The following elastic constant C11, Debye temperature and shear modulus of 11 crystals that contain carbon were calculated with UPET at the PET-MAD-S 1.6 level.

| crystal | structure | C11 (GPa) | elastic Debye temperature (K) | shear modulus (GPa) |
|---|---|---|---|---|
| HfTaSiC | R3m | 274 | 355.8 | 78 |
| GePb6C5 | R3 | 132 | 254.2 | 41 |
| V2C | CdI2 type | 460 | 670.2 | 117 |
| Cd2C | antifluorite | 198 | 290.0 | 39 |
| Hf2VCN2 | P3m1 | 434 | 544.2 | 152 |
| SnC | rock salt | 265 | 513.6 | 111 |
| TaWCN | R3m | 417 | 377.9 | 92 |
| TaAlC2 | R-3m | 523 | 649.1 | 171 |
| Pb4CI4 | I4/mmm | 48 | 114.2 | 9 |
| Ge4Sn7C3 | R3m | 112 | 278.1 | 34 |
| Zr6CN3 | R3 | 329 | 554.8 | 115 |

The shear modulus tends to follow the Debye temperature: a higher Debye temperature usually comes with a higher shear modulus. V2C and Hf2VCN2 go against this tendency: V2C has the higher Debye temperature (670.2 K against 544.2 K), yet its shear modulus is lower (117 GPa against 152 GPa). V2C has the highest Debye temperature in the table (670.2 K), and Pb4CI4 has the lowest Debye temperature (114.2 K).